## Maximum atomic spin moment and maximum gap near the Fermi level of point defects in crystals that contain zirconium

For 9 point defects in crystals that contain zirconium, the table reports the maximum atomic spin moment and maximum gap near the Fermi level. These are calculated values: ABINIT was used with PBEsol throughout.

\begin{tabular}{lrrrr}
\hline
crystal & crystal structure & defect & max. spin moment of an atom (μB) & max. gap near the Fermi level (eV) \\
\hline
Zr2N2O & Immm & 10\% V, +3\% biaxial strain in the (100) plane & 0.8 & 1.1 \\
ZrHfSi2O8 & I-4m2 & Si vacancy (site 1 of 2), cell of 35 atoms & 0.7 & 3.8 \\
ZrHfN2F2 & P-4m2 & Hf vacancy, cell of 23 atoms & 0.4 & 2.0 \\
Li4ZrO4 & Cmcm & 12.5\% N & 0.7 & 3.0 \\
Ba2ZrO4 & I4/mmm & Bi-doped, cell of 35 atoms & 0.2 & 1.7 \\
ZrHfO4 & P2\_1 & Hf vacancy, cell of 23 atoms & 0.7 & 3.3 \\
ZrSiC2 & P6\_3mc & 25\% Sc, +1\% biaxial strain in the (0001) plane & 0.3 & 0.7 \\
Zr3Si3N8 & R3 & N vacancy (next to 3 Si), cell of 27 atoms & 0.1 & 1.1 \\
ZrGeO4 & I4\_1/a & Ga-doped, cell of 24 atoms & 0.1 & 3.9 \\
\hline
\end{tabular}

Of all crystals in the table, Ga-doped ZrGeO4 has the largest maximum gap near the Fermi level (3.9 eV) and ZrSiC2 with 25% Sc the smallest (0.7 eV). There is no clear connection between the maximum atomic spin moment and the maximum gap near the Fermi level among these crystals. The 6 crystals that contain oxygen have a mean maximum gap near the Fermi level of 2.8 eV, and the others one of 1.3 eV.